# Crystals of three elements: formation energy and density of states near the Fermi level

For 13 crystals of three elements, the formation energy and density of states near the Fermi level were calculated with r2SCAN using the unnamed code, and the results are given below. Unlike the other columns, the mean atomic mass is determined by the composition alone and does not come from the calculations.

```json
[
  {"crystal": "HfTiC2", "structure": "I4_1/amd", "mean atomic mass (u)": 62.59, "formation energy (eV/atom)": -1.035, "DOS within 0.2 eV of the Fermi level (states/eV per atom)": 0.13},
  {"crystal": "Ti2AlC", "structure": "R-3m", "mean atomic mass (u)": 33.68, "formation energy (eV/atom)": -0.782, "DOS within 0.2 eV of the Fermi level (states/eV per atom)": 0.33},
  {"crystal": "Al2CuRh", "structure": "Heusler", "mean atomic mass (u)": 55.10, "formation energy (eV/atom)": -0.673, "DOS within 0.2 eV of the Fermi level (states/eV per atom)": 0.33},
  {"crystal": "Ir3Sn2S2", "structure": "R-3m", "mean atomic mass (u)": 125.46, "formation energy (eV/atom)": -0.314, "DOS within 0.2 eV of the Fermi level (states/eV per atom)": 0.36},
  {"crystal": "Ti3W3Sb2", "structure": "R32", "mean atomic mass (u)": 117.33, "formation energy (eV/atom)": -0.156, "DOS within 0.2 eV of the Fermi level (states/eV per atom)": 0.43},
  {"crystal": "SrZn2Ag", "structure": "P4/mmm", "mean atomic mass (u)": 81.56, "formation energy (eV/atom)": -0.055, "DOS within 0.2 eV of the Fermi level (states/eV per atom)": 0.51},
  {"crystal": "TaPtSi2", "structure": "Pmn2_1", "mean atomic mass (u)": 108.05, "formation energy (eV/atom)": -0.340, "DOS within 0.2 eV of the Fermi level (states/eV per atom)": 0.51},
  {"crystal": "Ca3MgO", "structure": "Pm-3m", "mean atomic mass (u)": 32.11, "formation energy (eV/atom)": -1.239, "DOS within 0.2 eV of the Fermi level (states/eV per atom)": 0.52},
  {"crystal": "TiNbN2", "structure": "R3m", "mean atomic mass (u)": 42.20, "formation energy (eV/atom)": -1.267, "DOS within 0.2 eV of the Fermi level (states/eV per atom)": 0.53},
  {"crystal": "Zr2PC", "structure": "P-3m1", "mean atomic mass (u)": 56.36, "formation energy (eV/atom)": -1.096, "DOS within 0.2 eV of the Fermi level (states/eV per atom)": 0.54},
  {"crystal": "Ta2IrW", "structure": "P4/mmm", "mean atomic mass (u)": 184.49, "formation energy (eV/atom)": -0.356, "DOS within 0.2 eV of the Fermi level (states/eV per atom)": 0.58},
  {"crystal": "Mo2SiGe", "structure": "Cmmm", "mean atomic mass (u)": 73.15, "formation energy (eV/atom)": 0.131, "DOS within 0.2 eV of the Fermi level (states/eV per atom)": 0.77},
  {"crystal": "TiPtMo2", "structure": "P4_2/mmc", "mean atomic mass (u)": 108.71, "formation energy (eV/atom)": -0.335, "DOS within 0.2 eV of the Fermi level (states/eV per atom)": 1.21}
]
```

The formation energy ranges from -1.267 eV/atom for TiNbN2 to 0.131 eV/atom for Mo2SiGe. Crystals with a higher formation energy tend to have a higher mean atomic mass as well. An exception to this tendency is Mo2SiGe: its formation energy is higher than that of Ta2IrW (0.131 eV/atom against -0.356 eV/atom), yet its mean atomic mass is lower (73.15 u against 184.49 u).